In this example, the unnamed code and PBE were used to calculate the volume per atom and density for 14 crystals of space group P6/mmm, and the results are collected in the table below. The column with the mean atomic mass is worked out from the formula and is not an output of the calculations.

| crystal | volume per atom (Å³) | density (g/cm³) | mean atomic mass (u) |
|---|---|---|---|
| Yb2I | 39.8 | 6.6 | 158 |
| CoSi4 | 14.8 | 3.8 | 34 |
| InSbTe3 | 40.5 | 5.1 | 124 |
| MgTlF4 | 14.0 | 6.0 | 51 |
| Na2Ta | 21.8 | 5.8 | 76 |
| CuAu | 17.0 | 12.7 | 130 |
| TaH | 13.1 | 11.5 | 91 |
| K3Zn2 | 49.3 | 1.7 | 50 |
| ZnBe2Te2O | 33.3 | 2.9 | 59 |
| Bi3O | 28.3 | 9.4 | 161 |
| Na2Ag | 24.7 | 3.4 | 51 |
| La | 37.2 | 6.2 | 139 |
| Be2Au | 11.6 | 10.3 | 72 |
| Ge5F | 17.3 | 6.1 | 64 |

- As a general pattern, the mean atomic mass tends to be higher where the density is higher. Some crystals may not follow it.
- Not every pair follows it. Compare CuAu and Bi3O: the density of CuAu is 12.7 g/cm³, that of Bi3O is 9.4 g/cm³, but for the mean atomic mass we find 130 u for CuAu and 161 u for Bi3O, so the mean atomic mass of CuAu is lower.
- Compare the volumes per atom: 28.3 Å³ for Bi3O and 17.0 Å³ for CuAu. This explains why Bi3O is the less dense crystal even though its atoms are heavier, because density is mean atomic mass divided by volume per atom.
- Even with almost the same density, 6.2 g/cm³ for La and 6.1 g/cm³ for Ge5F, these two crystals differ clearly in mean atomic mass, at 139 u and 64 u.